### Niobium-doped crystals compared by substitution energy and change in volume per atom

The table lists substitution energy and change in volume per atom for 9 niobium-doped crystals. All values were calculated with MACE-MPA-0+D3(BJ) in MACE.

| crystal | crystal structure | defect | substitution energy (eV) | change in volume (%) |
|---|---|---|---|---|
| ZrSn2Se2S4 | P3m1 | Nb-doped, cell of 36 atoms | 1.880 | -0.4 |
| WMoSe2S2 | P-3m1 | Nb-doped, cell of 36 atoms | -0.784 | 0.5 |
| WSe2 | P6_3/mmc | Nb-doped, cell of 24 atoms | -0.903 | 1.2 |
| Ba2ZrTiO6 | Fm-3m | Nb-doped, cell of 40 atoms | 1.141 | 1.3 |
| WMoTeSe3 | P3m1 | Nb-doped, cell of 24 atoms | -0.864 | 1.2 |
| HfO2 | I4_1/amd | Nb-doped, −0.5% biaxial strain in the (001) plane, cell of 30 atoms | 3.422 | -0.9 |
| WMo3S8 | P-6m2 | Nb-doped, cell of 48 atoms | -0.254 | 0.3 |
| InSb | zinc blende | Nb-doped, cell of 32 atoms | 2.119 | -0.5 |
| Mo2TeS3 | P3m1 | Nb-doped, cell of 24 atoms | -0.464 | -0.1 |

The change in volume per atom ranges from -0.9 % for Nb-doped HfO2 to 1.3 % for Nb-doped Ba2ZrTiO6. Change in volume per atom and substitution energy run in opposite directions, as a rule. A larger change in volume per atom mostly comes with a lower substitution energy. Nb-doped Ba2ZrTiO6 breaks the tendency. With 1.3 %, its change in volume per atom is larger than the 0.5 % of Nb-doped WMoSe2S2. Its substitution energy of 1.141 eV is higher than the -0.784 eV of Nb-doped WMoSe2S2. Split the table. The 4 crystals that contain tungsten average 0.8 % in change in volume per atom, the remaining ones -0.1 %. The defects are neutral. Their energies are for atoms exchanged with the pure elements.